This section turns to 8 films that contain manganese, whose surface energy, net spin moment per atom and work function were computed with PBE as implemented in GPAW and are listed in the table that follows.

```json
[
  {"crystal": "CaMnSi(100)", "crystal structure": "P4/nmm", "film": "5.9 Å", "surface energy (J/m²)": 1.2, "net moment per atom (μB)": 0.69, "work function (eV)": 3.159},
  {"crystal": "Mn2SiGe(100)", "crystal structure": "P2_1", "film": "13.8 Å", "surface energy (J/m²)": 1.5, "net moment per atom (μB)": 0.73, "work function (eV)": 4.298},
  {"crystal": "LaMn2Si2(101)", "crystal structure": "I4/mmm", "film": "7.5 Å", "surface energy (J/m²)": 1.6, "net moment per atom (μB)": 0.91, "work function (eV)": 4.357},
  {"crystal": "MnZn3(0001)", "crystal structure": "P6_3/mmc", "film": "6.5 Å", "surface energy (J/m²)": 1.0, "net moment per atom (μB)": 0.95, "work function (eV)": 4.370},
  {"crystal": "TiMnSb2(11-20)", "crystal structure": "P-3m1", "film": "8.0 Å", "surface energy (J/m²)": 1.0, "net moment per atom (μB)": 1.02, "work function (eV)": 4.422},
  {"crystal": "MnNi2Sn(110)", "crystal structure": "Heusler", "film": "6.4 Å", "surface energy (J/m²)": 1.2, "net moment per atom (μB)": 1.12, "work function (eV)": 4.497},
  {"crystal": "MnPtSb(110)", "crystal structure": "half-Heusler", "film": "6.6 Å", "surface energy (J/m²)": 1.0, "net moment per atom (μB)": 1.35, "work function (eV)": 4.535},
  {"crystal": "MnNi(110)", "crystal structure": "P4/mmm", "film": "8.2 Å", "surface energy (J/m²)": 1.8, "net moment per atom (μB)": 2.18, "work function (eV)": 4.566}
]
```

The largest net spin moment per atom in the table is found for MnNi(110), namely 2.18 μB, and the smallest for CaMnSi(100), namely 0.69 μB. Sorted by net spin moment per atom or by work function, the crystals stand in the same order throughout the table.